For 11 crystals of three elements we have calculated the minimum direct gaps with HSE06@PBE, using GPAW, and the results are collected in the following table. A word on the structures: they were relaxed with rev-vdW-DF2 before the calculations reported here. Unlike the other columns, the mean atomic mass is not calculated but follows from the formula alone.

| crystal | structure | minimum direct gap (eV) | mean atomic mass (u) |
|---|---|---|---|
| CdSn3S4 | C2/m | 1.20 | 75 |
| InPO3 | R3m | 2.13 | 39 |
| GaAlN2 | C2/m | 3.22 | 31 |
| In2SeS | R3m | 1.11 | 85 |
| B2PN | Pmm2 | 2.32 | 17 |
| HfPtS4 | P2/m | 1.78 | 84 |
| SnPS3 | C2/m | 1.72 | 49 |
| ZnSnSe2 | R3m | 1.01 | 86 |
| GeSnO2 | Pma2 | 3.08 | 56 |
| Zn3SeC | R32 | 1.82 | 57 |
| ZnSn3O4 | P4mm | 2.30 | 61 |

The minimum direct gap tends to run against the mean atomic mass. Crystals whose mean atomic mass is higher mostly show a smaller minimum direct gap, though not in every case. Compare ZnSn3O4 with SnPS3. The mean atomic mass is 61 u for ZnSn3O4 and 49 u for SnPS3, so that of ZnSn3O4 is higher. Even so, the minimum direct gap of ZnSn3O4, 2.30 eV, is larger than that of SnPS3, 1.72 eV. Of all the crystals in the table, GaAlN2 has the largest minimum direct gap, 3.22 eV, and ZnSnSe2 the smallest, 1.01 eV. Taking the 3 crystals that contain selenium on their own, we find a mean minimum direct gap of 1.31 eV. For the remaining crystals the mean is 2.22 eV.